Debye temperature, shear modulus, volume per atom and density were calculated for 14 crystals that contain silicon with PET-MAD-S 1.6 in UPET and are collected below.

```
crystal,elastic Debye temperature (K),shear modulus (GPa),volume per atom (Å³),density (g/cm³)
TiTaVSi6 (P2),645.16,134.7,13.5,6.1
W3MoSi8 (P2/m),606.07,174.5,13.3,9.1
Ta2W2Si5Ge3 (Pm),497.19,142.3,14.5,10.4
Zr2HfTiSi4 (P2_1),483.11,90.7,16.8,6.4
Si8Ge7C (C2),471.32,58.6,19.5,4.0
CaScSiH (P-6m2),422.32,28.5,19.4,2.4
Hf3TaSi3Ge (Pm),364.02,85.8,16.7,10.9
Cd2Si2AsP3 (C2),354.08,38.0,21.9,4.3
BaSrSi2N4 (Cmc2_1),351.65,31.6,14.5,4.8
HfSi3Ge2C2 (Cmm2),348.96,38.7,16.0,5.6
Cd3Os4Si3 (C2/m),323.54,75.1,15.0,13.1
Y3Ag3Si2Pb (P-6),295.39,45.0,21.5,7.3
NaCuSi (P6_3/mmc),284.13,16.8,20.5,3.1
Si4Ge4SnPb3 (P1),226.67,24.6,26.6,5.9
```

In most rows a higher shear modulus goes with a higher Debye temperature. Exception: Cd3Os4Si3 has the higher shear modulus (75.1 GPa vs 28.5 GPa for CaScSiH), but its Debye temperature is lower (323.54 K vs 422.32 K). Y3Ag3Si2Pb against BaSrSi2N4 is a further case. The shear modulus of Y3Ag3Si2Pb is higher (45.0 GPa against 31.6 GPa), while its Debye temperature, at 295.39 K, is lower than the 351.65 K found for BaSrSi2N4. The highest Debye temperature belongs to TiTaVSi6 (645.16 K) and the lowest to Si4Ge4SnPb3 (226.67 K). Averaged over the 3 crystals that contain tantalum, the Debye temperature is 502.12 K. Over the rest it is 378.84 K.